## Crystals of two elements: elastic constant C33 and Fermi velocity

What follows is a table of elastic constant C33 and Fermi velocity for 15 crystals of two elements, computed with PBEsol in VASP 6.6.1.

```
crystal           C33 (GPa)  mean Fermi velocity (×10⁵ m/s)
Hg2Pb (P6/mmm)         53.1                           10.95
LaY (WC type)          60.4                            2.75
VN (NiAs type)        858.1                            2.79
ScC2 (P6/mmm)         337.6                            6.51
PbTe (WC type)         94.3                            5.12
Zr3Hf (P-6m2)         177.3                            3.07
WN (WC type)          752.5                            7.26
AlRh (NiAs type)      361.4                            5.10
MoP (I4_1md)          326.6                            4.09
NbAs2 (I4/mmm)        309.3                            8.11
Zr2Pd (I4/mmm)        162.2                            4.26
Lu2C (R-3m)           127.8                            2.27
TaCu2 (P6/mmm)        390.2                            5.24
YNb (WC type)         174.9                            2.88
LiCu2 (P6/mmm)        212.7                            9.92
```

There is no clear pattern linking the elastic constant C33 to the Fermi velocity in these data. The elastic constant C33 ranges from 53.1 GPa for Hg2Pb up to 858.1 GPa for VN.